# Formation energy, volume per atom and minimum optical phonon frequency of crystals that contain phosphorus

We calculated the formation energy, volume per atom and minimum optical phonon frequency of 9 crystals that contain phosphorus with MACE-MPA-0, using MACE. The results are shown in the table below.

| crystal | formation energy (eV/atom) | volume per atom (Å³) | min. optical phonon at Γ (cm⁻¹) |
|---|---|---|---|
| NbGaP (P-62m) | -0.433 | 15.66 | 91.3 |
| TiPtSiP (P4/nmm) | -0.543 | 14.96 | -80.9 |
| MgZn2P2 (P-3m1) | -0.368 | 17.90 | 94.5 |
| TaNb3P4 (Pm) | -0.451 | 16.94 | 61.0 |
| ScBAsP (R3m) | -0.267 | 18.38 | 71.4 |
| Ca6P2TeC (P4/mmm) | -0.383 | 30.11 | -188.4 |
| MnSnPN (P3m1) | -0.002 | 16.78 | 83.0 |
| In3B2Sb4P (R3m) | 0.247 | 26.63 | 17.9 |
| TaBiP4O10 (Pc) | -1.876 | 15.39 | 25.0 |

The crystal with the highest formation energy is In3B2Sb4P (0.247 eV/atom), and the one with the lowest formation energy is TaBiP4O10 (-1.876 eV/atom). As a rule, crystals with a larger volume per atom also have a higher formation energy, though the rule does not hold in every case. One exception is given by Ca6P2TeC and MnSnPN, with values of volume per atom of 30.11 Å³ and 16.78 Å³ and values of formation energy of -0.383 eV/atom and -0.002 eV/atom. Here the crystal with the larger volume per atom, Ca6P2TeC, has the lower formation energy. Imaginary phonon frequencies are shown in the table as negative numbers. If one appears, we can conclude that the structure is not stable in the form given here. Calculations of this kind do not tell us whether all of these crystals can actually be made. Some of them exist only on paper.